The table lists the net spin moment per atom and degree of spin polarisation near the Fermi level of 10 crystals that contain manganese, calculated with r2SCAN in the unnamed plane-wave code.

```
crystal                    net moment per atom (μB)  degree of spin polarisation (%)
NaMnP (P4/nmm)                                  0.8                             23.2
MnCoIrGe (F-43m)                                1.3                             82.3
MnCu3Se2S2 (Cmm2)                               0.2                             96.2
MnCuAgSnSe4 (I-4)                               0.6                             72.2
Mn3Co3Pt2 (P4mm)                                2.3                             39.2
BaMnO3 (cubic perovskite)                       0.6                             30.0
Mn3Fe3Sn2 (P-6m2)                               2.4                             32.4
MnCoPtGe (F-43m)                                1.5                             96.7
MnPtSn (half-Heusler)                           1.3                             22.7
Mn3ZnGe2 (P6/mmm)                               1.4                              4.3
```

With 96.7 %, the degree of spin polarisation near the Fermi level of MnCoPtGe is the highest in the set. With 4.3 %, that of Mn3ZnGe2 is the lowest. Sorting the crystals by net spin moment per atom does not produce any clear ordering in degree of spin polarisation near the Fermi level.